### Density of states near the Fermi level and work function for a set of films with (11-20) faces

This table gives calculated values of density of states near the Fermi level and work function for 12 films with (11-20) faces. The calculations were done with RPBE in SIESTA 5.4.2. These calculations start from crystal structures that had been relaxed with another method, namely PBEsol.

```
crystal            crystal structure                     film  DOS within 0.2 eV of the Fermi level (states/eV per atom)  work function (eV)
FeNi(11-20)                  WC type                    7.4 Å                                                      1.038                3.68
NiCu(11-20)                     R-3m                    7.4 Å                                                      0.982                3.88
Mo2N(11-20)                     R-3m                    7.2 Å                                                      0.858                3.59
La2CuAgSi2(11-20)              P-6m2                    6.4 Å                                                      0.788                3.15
TiMoC2(11-20)                  P-6m2                    3.6 Å                                                      0.652                3.60
CaSi2(11-20)                    R-3m                    3.9 Å                                                      0.461                3.21
Zn2Al21Ag5(11-20)                  –  10 Å, Zn at the surface                                                      0.453                3.78
Al3Cu4(11-20)                   R-3m                    5.4 Å                                                      0.412                3.94
Cd2NF(11-20)                    R-3m                    3.5 Å                                                      0.344                3.95
Cd3Se2S(11-20)                 P-3m1                    5.9 Å                                                      0.315                4.65
Li4InAg2Bi(11-20)                R3m                   11.6 Å                                                      0.282                3.40
ScTaC2(11-20)                   R-3m                    6.3 Å                                                      0.185                3.04
```

The largest work function in this table is that of Cd3Se2S(11-20), 4.65 eV, while the smallest is that of ScTaC2(11-20), 3.04 eV. In this table, the work function and the density of states near the Fermi level show no clear relation to each other.